### A data brief on crystals of four elements: maximum atomic spin moment and formation energy

This brief collects calculated values of maximum atomic spin moment and formation energy for 12 crystals of four elements. All calculations were done with PBE+U in VASP.

```
crystal,structure,max. spin moment of an atom (μB),formation energy (eV/atom)
NaMn4SbO7,Cmc2_1,4.5,-1.95
Zn2InFeO5,P6_3/mmc,4.3,-1.80
GaCd4FeO7,P6_3/mmc,4.3,-1.50
VMnO3F2,P2_1/m,3.8,-2.42
Zn4CrGaO7,P6_3/mmc,3.0,-1.97
Cd2Co2OF6,I4_1/amd,2.8,-2.23
Na2CaCo2F8,R-3m,2.8,-2.88
SrCrSiO5,C2/c,2.3,-2.88
Mg3VGaO6,Cm,1.9,-2.72
VAgPdF6,P31c,1.9,-2.13
Sr2NiSi2O7,P-42_1m,1.7,-2.96
Ca2ZrVO6,P-1,1.0,-3.32
```

Among these crystals, NaMn4SbO7 has the largest maximum atomic spin moment (4.5 μB) and Ca2ZrVO6 the smallest (1.0 μB). Crystals with a higher formation energy tend to have a larger maximum atomic spin moment as well. For VAgPdF6 and Na2CaCo2F8, the relation is reversed. The formation energy of VAgPdF6 is higher (−2.13 eV/atom against −2.88 eV/atom), but its maximum atomic spin moment is smaller (1.9 μB against 2.8 μB). For NaMn4SbO7 and Zn4CrGaO7, the formation energy is almost the same (−1.95 eV/atom against −1.97 eV/atom), whereas the maximum atomic spin moment differs clearly (4.5 μB against 3.0 μB).